Below are maximum zone-centre phonon frequency without LO shift, elastic constant C13 and heat capacity at 300 K for 9 crystals of space group I4_1md. The values come from PBEsol calculations run in VASP.

```
crystal  max. phonon at Γ, no LO shift (cm⁻¹)  C13 (GPa)  isobaric heat capacity at 300 K (J/(K·mol of atoms))
LaAlGe                                  358.1      51.73                                                  23.8
LaAlSi                                  426.1      54.08                                                  22.7
YAlGe                                   403.2      60.93                                                  23.4
TaAs                                    256.4     133.68                                                  23.4
MoAs                                    293.9     152.07                                                  23.6
TaN                                     599.4     164.95                                                  18.7
MoP                                     438.3     167.29                                                  21.8
WAs                                     279.6     171.27                                                  23.9
WP                                      449.8     187.39                                                  22.0
```

Of all entries, TaN shows the highest maximum zone-centre phonon frequency without LO shift (599.4 cm⁻¹) and TaAs the lowest (256.4 cm⁻¹). Mostly, the heat capacity at 300 K is lower in crystals whose maximum zone-centre phonon frequency without LO shift is higher. The tendency does not always hold. For LaAlGe, the maximum zone-centre phonon frequency without LO shift is higher than for TaAs (358.1 cm⁻¹ against 256.4 cm⁻¹), and still its heat capacity at 300 K is higher (23.8 J/(K·mol of atoms) against 23.4 J/(K·mol of atoms)). Split the table into the 3 crystals that contain arsenic and the rest. The mean maximum zone-centre phonon frequency without LO shift is 276.6 cm⁻¹ in the first group and 445.8 cm⁻¹ in the second.